Effective electron mass and formation energy of crystals of three elements

The effective electron mass and formation energy of 7 crystals of three elements are given below. Each value is a calculated result. The calculations used vdW-DF in SIESTA.

```json
[
  {"crystal": "Li4GeS4", "structure": "Cmcm", "electron mass (mₑ)": 0.72, "formation energy (eV/atom)": -1.21},
  {"crystal": "LaAuS2", "structure": "Pnnm", "electron mass (mₑ)": 0.48, "formation energy (eV/atom)": -1.57},
  {"crystal": "Si2N2O", "structure": "Cmc2_1", "electron mass (mₑ)": 0.59, "formation energy (eV/atom)": -1.64},
  {"crystal": "NaReO4", "structure": "I4_1/amd", "electron mass (mₑ)": 3.14, "formation energy (eV/atom)": -2.09},
  {"crystal": "CsReO4", "structure": "I4_1/amd", "electron mass (mₑ)": 2.27, "formation energy (eV/atom)": -2.25},
  {"crystal": "Hf2N2O", "structure": "Cmc2_1", "electron mass (mₑ)": 0.89, "formation energy (eV/atom)": -2.32},
  {"crystal": "Li3Ag2F5", "structure": "Immm", "electron mass (mₑ)": 0.57, "formation energy (eV/atom)": -2.33}
]
```

There is no clear trend of the effective electron mass with the formation energy in this table. The 4 crystals that contain oxygen have a mean formation energy of -2.07 eV/atom. The remaining crystals average -1.70 eV/atom. Of all crystals here, Li4GeS4 has the highest formation energy. Its value is -1.21 eV/atom. The lowest formation energy is that of Li3Ag2F5, at -2.33 eV/atom.